## Table of band gap, ionisation energy and electron affinity: films with (100) faces

This table covers 8 films with (100) faces. Their band gap, ionisation energy and electron affinity come from PBE calculations run in GPAW 26.7.0. Before these calculations, all structures had been relaxed with r2SCAN.

```
crystal      crystal structure             film  band gap (eV)  ionisation energy (eV)  electron affinity (eV)
HfO2(100)             P4_2/nmc            8.9 Å           3.21                     5.0                    1.83
CdHgS2(100)             Pmn2_1            8.5 Å           1.41                     5.9                    4.52
AlInP2(100)             Pmn2_1            6.0 Å           1.23                     5.4                    4.21
KMgBi(100)              P4/nmm           12.2 Å           0.44                     3.5                    3.08
Si2Ge(100)                Imm2  7.8 Å, H-capped           1.28                     4.5                    3.25
HfSnO4(100)               C2/m           10.5 Å           1.74                     5.8                    4.09
RbO(100)                  Immm           12.5 Å           0.91                     1.9                    1.04
ScTaO4(100)              I-4m2            7.8 Å           3.38                     7.1                    3.71
```

Where the band gap is larger, the ionisation energy is usually higher too. The tendency fails for HfO2(100) and CdHgS2(100). Although HfO2(100) has the larger band gap, 3.21 eV against 1.41 eV, its ionisation energy of 5.0 eV is lower than the 5.9 eV of CdHgS2(100). The band gap ranges from 0.44 eV for KMgBi(100) to 3.38 eV for ScTaO4(100). For the rest of the table the mean band gap is 1.09 eV, compared with 2.31 eV for the 4 crystals that contain oxygen.